## Results for crystals of space group Cm that contain arsenic: effective hole mass, lattice parameter b and lattice parameter a

We calculated the effective hole mass, lattice parameter b and lattice parameter a of 6 crystals of space group Cm that contain arsenic with PBEsol. The runs were done in CP2K. The table below collects the results.

```
crystal         hole mass (mₑ)  b (Å)    a (Å)
Al2Ga2InAs5               0.10   4.10  13.5784
Al2InSbAs2                0.11   4.26  14.0413
Al8In2As5P5               0.40   4.02  20.9277
Al8In2SbAs4P5             0.34   4.06  21.0937
Al8In2Sb2As3P5            0.32   4.09  21.3033
Al8In2Sb4AsP5             0.27   4.16  21.6223
```

A larger effective hole mass usually goes with a smaller lattice parameter b in this set. The trend does not hold for Al2InSbAs2 and Al2Ga2InAs5. Al2InSbAs2 has an effective hole mass of 0.11 mₑ, which is larger than the 0.10 mₑ of Al2Ga2InAs5. Its lattice parameter b of 4.26 Å is still larger than the 4.10 Å of Al2Ga2InAs5. Among these crystals, the effective hole mass is largest for Al8In2As5P5 (0.40 mₑ). It is smallest for Al2Ga2InAs5 (0.10 mₑ).